# Change in volume per atom, distance to the site's neighbours and substitution energy of bismuth-doped crystals

The table below lists 13 bismuth-doped crystals with their change in volume per atom, distance to the site's neighbours and substitution energy, all calculated with PBEsol in the unnamed plane-wave code.

| crystal | crystal structure | defect | change in volume (%) | mean distance to neighbours (Å) | substitution energy (eV) |
|---|---|---|---|---|---|
| GaIn3GeTe5 | Imm2 | Bi-doped, cell of 30 atoms | 0.09 | 3.00 | 0.6 |
| Nb3Sn | Pm-3n | Bi-doped, cell of 32 atoms | 0.40 | 2.97 | 0.7 |
| Mo3Sn | Pm-3n | Bi-doped, cell of 32 atoms | 0.58 | 2.87 | 1.7 |
| Si | Ia-3 | Bi-doped, cell of 64 atoms | 1.01 | 2.70 | 1.3 |
| InAgSe2 | R-3m | Bi-doped, cell of 52 atoms | 1.12 | 2.95 | 1.3 |
| IrSn2 | fluorite | Bi-doped, cell of 24 atoms | 1.18 | 2.81 | 0.6 |
| Si6GeC5 | Cm | Bi-doped, cell of 48 atoms | 1.30 | 2.49 | 3.1 |
| GeSe2 | I-42d | Bi-doped, cell of 48 atoms | 1.37 | 2.73 | 1.2 |
| Y2CdS4 | spinel | Bi-doped, cell of 28 atoms | 1.96 | 2.67 | 1.7 |
| HfC | rock salt | Bi-doped, cell of 32 atoms | 2.07 | 2.41 | 8.0 |
| HfSiC2 | Cmc2_1 | Bi-doped, +1.5% biaxial strain in the (10-10) plane, cell of 32 atoms | 2.16 | 2.29 | 3.3 |
| V | bcc | Bi-doped, cell of 32 atoms | 2.53 | 2.73 | 0.6 |
| Cu2ZnSnS4 | I-42m | Bi-doped, cell of 32 atoms | 2.60 | 2.67 | 2.1 |

The 3 crystals that contain carbon have a mean substitution energy of 4.8 eV, while the others have a mean of 1.2 eV. Crystals with a higher substitution energy mostly have a smaller distance to the site's neighbours, although this is a tendency rather than a strict rule. An exception appears with Bi-doped InAgSe2 and Bi-doped V. The distance to the site's neighbours of Bi-doped InAgSe2 is larger (2.95 Å, against 2.73 Å for Bi-doped V), even though Bi-doped InAgSe2 has the higher substitution energy (1.3 eV, against 0.6 eV).